Point defects in crystals that contain tungsten and their maximum shift of a host atom, defect formation energy and outward shift of the neighbours

We calculated the maximum shift of a host atom, defect formation energy and outward shift of the neighbours of 9 point defects in crystals that contain tungsten with PBE+D3(BJ), using GPAW 26.7.0, and collected the results in the table.

```json
[
  {"crystal": "NbWSe4", "crystal structure": "P-6m2", "defect": "Nb-on-W antisite, cell of 24 atoms", "max. shift of a host atom (Å)": 0.029, "defect formation energy (eV)": -0.896, "mean outward shift of neighbours (Å)": 0.0},
  {"crystal": "NbWS4", "crystal structure": "P-6m2", "defect": "Nb-on-W antisite, cell of 24 atoms", "max. shift of a host atom (Å)": 0.030, "defect formation energy (eV)": -0.726, "mean outward shift of neighbours (Å)": 0.0},
  {"crystal": "TaWSe2S2", "crystal structure": "P-6m2", "defect": "S-on-Se antisite, cell of 24 atoms", "max. shift of a host atom (Å)": 0.021, "defect formation energy (eV)": -0.696, "mean outward shift of neighbours (Å)": 0.0},
  {"crystal": "W2SeS3", "crystal structure": "P-3m1", "defect": "Se-on-S antisite (site 2 of 3), cell of 36 atoms", "max. shift of a host atom (Å)": 0.044, "defect formation energy (eV)": 0.591, "mean outward shift of neighbours (Å)": 0.0},
  {"crystal": "NbWSe2S2", "crystal structure": "P-6m2", "defect": "W-on-Nb antisite, cell of 24 atoms", "max. shift of a host atom (Å)": 0.068, "defect formation energy (eV)": 0.682, "mean outward shift of neighbours (Å)": 0.0},
  {"crystal": "WMoP2Cl2", "crystal structure": "P3m1", "defect": "P vacancy (next to 3 Mo), cell of 23 atoms", "max. shift of a host atom (Å)": 0.116, "defect formation energy (eV)": 2.542, "mean outward shift of neighbours (Å)": 0.0},
  {"crystal": "W2TeS3", "crystal structure": "P3m1", "defect": "S vacancy (site 3 of 3), cell of 23 atoms", "max. shift of a host atom (Å)": 0.041, "defect formation energy (eV)": 3.837, "mean outward shift of neighbours (Å)": 0.0},
  {"crystal": "WMoSe2S2", "crystal structure": "P3m1", "defect": "Mo vacancy, cell of 23 atoms", "max. shift of a host atom (Å)": 0.098, "defect formation energy (eV)": 5.827, "mean outward shift of neighbours (Å)": 0.0},
  {"crystal": "TaWMo2S8", "crystal structure": "Pmm2", "defect": "Mo vacancy (site 2 of 2), cell of 23 atoms", "max. shift of a host atom (Å)": 0.061, "defect formation energy (eV)": 6.939, "mean outward shift of neighbours (Å)": 0.0}
]
```

Compare the defect formation energy and maximum shift of a host atom columns: a higher defect formation energy tends to go with a larger maximum shift of a host atom. Not every pair follows this. For the Mo vacancy in TaWMo2S8 and the P vacancy in WMoP2Cl2 the defect formation energy is 6.939 eV and 2.542 eV, and the maximum shift of a host atom is 0.061 Å and 0.116 Å, so the Mo vacancy in TaWMo2S8 has the higher defect formation energy but the smaller maximum shift of a host atom. The S vacancy in W2TeS3 is another exception: its defect formation energy is higher than that of the W-on-Nb antisite in NbWSe2S2 (3.837 eV against 0.682 eV), yet its maximum shift of a host atom is smaller (0.041 Å against 0.068 Å). Among these crystals, the S-on-Se antisite in TaWSe2S2 has the smallest maximum shift of a host atom (0.021 Å) and the P vacancy in WMoP2Cl2 the largest (0.116 Å). The 3 crystals that contain molybdenum have a mean maximum shift of a host atom of 0.092 Å, the others one of 0.039 Å. The defect energies are for neutral defects, with atoms exchanged with the pure elements.